Data brief: minimum direct gaps of crystals that contain lithium

Calculations with WC in FLEUR gave the minimum direct gaps of 12 crystals that contain lithium, which are listed in the table. The crystal structures had been relaxed with PBEsol before these calculations. Mean atomic masses were taken from the chemical formulas, not from the calculations.

\begin{tabular}{lrrr}
\hline
crystal & structure & minimum direct gap (eV) & mean atomic mass (u) \\
\hline
Li2WPbO6 & P4/m & 0.23 & 50.1 \\
LiZnAs & half-Heusler & 0.61 & 49.1 \\
Li4LaNbN4 & P2/m & 0.94 & 31.6 \\
LiInSe2 & R-3m & 1.01 & 69.9 \\
Na2Li2SeO & R3m & 1.63 & 25.8 \\
NaLi2P & Heusler & 2.38 & 17.0 \\
BaLiH3 & cubic perovskite & 2.54 & 29.5 \\
KLiSe & P4/nmm & 2.62 & 41.7 \\
Li2NbSbO6 & R-3 & 3.33 & 32.5 \\
Li2O & rutile & 3.51 & 10.0 \\
LiGaO2 & R-3m & 4.17 & 27.2 \\
LiF & wurtzite & 7.67 & 13.0 \\
\hline
\end{tabular}

The largest minimum direct gap in the table belonged to LiF (7.67 eV), the smallest to Li2WPbO6 (0.23 eV). Crystals with a larger minimum direct gap mostly had a lower mean atomic mass. Against this, Li2NbSbO6 had a larger minimum direct gap than Na2Li2SeO (3.33 eV and 1.63 eV), while its mean atomic mass was higher (32.5 u and 25.8 u).